# Results for films that contain aluminium: mean nearest-neighbour distance and surface energy

Here we collect mean nearest-neighbour distance and surface energy of 11 films that contain aluminium, each value calculated with r2SCAN using the unnamed plane-wave code.

| crystal | crystal structure | film | mean nearest-neighbour distance (Å) | surface energy (J/m²) |
|---|---|---|---|---|
| AlGa2In3P6(100) | C2 | 18.0 Å | 2.4077 | 0.771 |
| AlInP2(11-20) | R3m | 6.0 Å | 2.4070 | 0.869 |
| AlP(10-10) | wurtzite | 6.7 Å | 2.2972 | 0.894 |
| AlGa4P5(11-20) | R3m | 7.7 Å | 2.3309 | 0.928 |
| AlAg8(100) | I4/mmm | 4.3 Å | 2.7925 | 1.079 |
| Al2O3(11-20) | R-3 | 4.8 Å | 1.7370 | 1.659 |
| Al4Ni5Cu(110) | P4/mmm | 8.1 Å | 2.4074 | 1.787 |
| TiTaAl4(010) | Amm2 | 3.9 Å | 2.7404 | 1.969 |
| Nb2Al3Ni(10-10) | P6_3/mmc | 8.9 Å | 2.5756 | 2.246 |
| Al5GaN6(10-10) | P31m | 4.7 Å | 1.8220 | 2.582 |
| TiNbAlC(11-20) | P-6m2 | 7.6 Å | 2.2463 | 2.684 |

We find no clear link between the mean nearest-neighbour distance and the surface energy for these crystals. Averaged over the 4 crystals that contain phosphorus, the surface energy is 0.866 J/m², against 2.001 J/m² for the rest. AlInP2(11-20) matches Al4Ni5Cu(110) closely in mean nearest-neighbour distance (2.4070 Å against 2.4074 Å) but not in surface energy, where it has 0.869 J/m² against 1.787 J/m².